## Calculated ionisation energy, electron affinity and band gap for films that contain calcium

This table gives computed ionisation energy, electron affinity and band gap for 14 films that contain calcium. The calculations used HSE06@PBE as implemented in GPAW 26.7.0. The geometries come from an earlier relaxation with PBEsol.

| crystal | crystal structure | film | ionisation energy (eV) | electron affinity (eV) | band gap (eV) |
|---|---|---|---|---|---|
| Ca3In2As4(001) | Pnnm | 8.7 Å | 4.4 | 3.433 | 0.92 |
| CaPbS2(11-20) | R-3m | 6.1 Å | 4.3 | 3.269 | 0.98 |
| CaCd2Sb2(10-11) | P-3m1 | 10.6 Å | 4.6 | 3.510 | 1.05 |
| BaCa2As2(100) | Cmc2_1 | 4.6 Å | 3.5 | 2.186 | 1.27 |
| CaLiP(10-10) | P-62m | 6.0 Å | 3.4 | 2.144 | 1.29 |
| Ca2IN(11-20) | R-3m | 7.5 Å | 4.1 | 1.849 | 2.26 |
| CaSe(001) | rock salt | 5.9 Å | 5.5 | 1.913 | 3.57 |
| CaHgF4(100) | Cmmm | 10.9 Å | 9.4 | 5.518 | 3.86 |
| Rb2CaH4(001) | I4/mmm | 7.3 Å | 4.7 | 0.668 | 4.04 |
| Sr2Ca3Cl10(001) | – | 10 Å, Sr at the surface | 7.2 | 1.263 | 5.97 |
| CaPbF4(010) | P2_1/m | 5.6 Å | 7.4 | 1.391 | 5.99 |
| SrCaF4(11-20) | R-3m | 7.9 Å | 8.5 | 0.831 | 7.63 |
| BaCa2F6(10-10) | P-3m1 | 3.5 Å | 9.7 | 1.761 | 7.91 |
| SrCa2F6(100) | I4/mmm | 3.9 Å | 9.0 | 1.063 | 7.94 |

We observe an inverse trend between the band gap and the electron affinity. Exceptions may occur. Compare CaHgF4(100) with BaCa2As2(100). The band gap is larger for CaHgF4(100) (3.86 eV against 1.27 eV). The electron affinity is larger for CaHgF4(100) (5.518 eV against 2.186 eV). The mean electron affinity is 1.052 eV over the 3 crystals that contain strontium. It is 2.513 eV over the remaining crystals. CaHgF4(100) has the largest electron affinity in the table, at 5.518 eV. Rb2CaH4(001) has the smallest, at 0.668 eV.